### A table of electron affinity, ionisation energy and band gap for films with (100) faces that contain tellurium

All of the numbers in the following table come from calculations with LDA, run in VASP. They give the electron affinity, ionisation energy and band gap of 12 films with (100) faces that contain tellurium.

| crystal | crystal structure | film | electron affinity (eV) | ionisation energy (eV) | band gap (eV) |
|---|---|---|---|---|---|
| YBiTeO2(100) | I4mm | 7.8 Å | 2.93 | 4.2 | 1.218 |
| Y4Te4SeS(100) | Imm2 | 8.9 Å | 3.89 | 4.3 | 0.450 |
| Bi2TeO2(100) | I4/mmm | 7.9 Å | 3.95 | 4.5 | 0.501 |
| GeTe(100) | – | 12 Å, Ge at the surface | 4.00 | 4.4 | 0.366 |
| Zn5TeS4(100) | I-4m2 | 5.8 Å | 4.01 | 5.2 | 1.146 |
| Sc2GeTe2Se2(100) | Imm2 | 8.3 Å | 4.34 | 4.7 | 0.336 |
| Zr2TeSO2(100) | P2_1 | 17.4 Å | 4.56 | 5.5 | 0.963 |
| ScIn3Te4(100) | – | 8 Å, Te at the surface | 4.65 | 5.3 | 0.598 |
| GaIn3Te4(100) | I-42m | 4.1 Å | 4.68 | 5.0 | 0.303 |
| Ag2HgSiTe4(100) | I-42m | 12.4 Å | 4.71 | 5.6 | 0.853 |
| ScIn3Te2Se2(100) | – | 8 Å, Se at the surface | 4.89 | 5.7 | 0.818 |
| ScIn3Te2S2(100) | – | 8 Å, S at the surface | 5.02 | 5.9 | 0.862 |

There is a clear trend between the electron affinity and the ionisation energy. On the whole, the crystals with a larger electron affinity also show a higher ionisation energy. Not every pair follows the trend, however. GaIn3Te4(100) has a larger electron affinity than Zr2TeSO2(100), with 4.68 eV compared with 4.56 eV, but its ionisation energy of 5.0 eV is lower than the 5.5 eV of Zr2TeSO2(100). Averaged over the 4 crystals that contain indium, the electron affinity is 4.81 eV. For all the other crystals, the average is 4.05 eV. Reading down the column, we find that the electron affinity is largest for ScIn3Te2S2(100), at 5.02 eV, and smallest for YBiTeO2(100), at 2.93 eV.